## Debye temperature, heat capacity at 300 K, bulk modulus and estimated Vickers hardness in a set of crystals of space group P-43m

UPET was used with PET-OMAD-S for all entries. The table holds Debye temperature, heat capacity at 300 K, bulk modulus and estimated Vickers hardness. It covers 9 crystals of space group P-43m.

<table>
<tr><th>crystal</th><th>elastic Debye temperature (K)</th><th>isobaric heat capacity at 300 K (J/(K·mol of atoms))</th><th>bulk modulus (GPa)</th><th>estimated Vickers hardness (GPa)</th></tr>
<tr><td>Al3GaSb4</td><td>269</td><td>23.1</td><td>47.13</td><td>4</td></tr>
<tr><td>Ga3InAs4</td><td>282</td><td>23.6</td><td>59.29</td><td>5</td></tr>
<tr><td>In3BAs4</td><td>274</td><td>22.9</td><td>66.79</td><td>5</td></tr>
<tr><td>AlGa3P4</td><td>421</td><td>21.7</td><td>79.46</td><td>7</td></tr>
<tr><td>Ga3BP4</td><td>460</td><td>20.8</td><td>96.22</td><td>8</td></tr>
<tr><td>Si4Ge3C</td><td>448</td><td>20.6</td><td>98.52</td><td>7</td></tr>
<tr><td>SiSn3C4</td><td>510</td><td>17.6</td><td>147.62</td><td>13</td></tr>
<tr><td>Si4GeC3</td><td>761</td><td>16.9</td><td>158.73</td><td>16</td></tr>
<tr><td>Si3C5</td><td>1307</td><td>12.6</td><td>232.42</td><td>35</td></tr>
</table>

Si3C5 has the highest estimated Vickers hardness in the table, at 35 GPa. Al3GaSb4 has the lowest, at 4 GPa. The estimated Vickers hardness tends to follow the Debye temperature. Crystals whose Debye temperature is higher mostly have an estimated Vickers hardness that is higher. Group the crystals by whether they contain carbon. The 4 that do average 18 GPa in estimated Vickers hardness. The others average 6 GPa.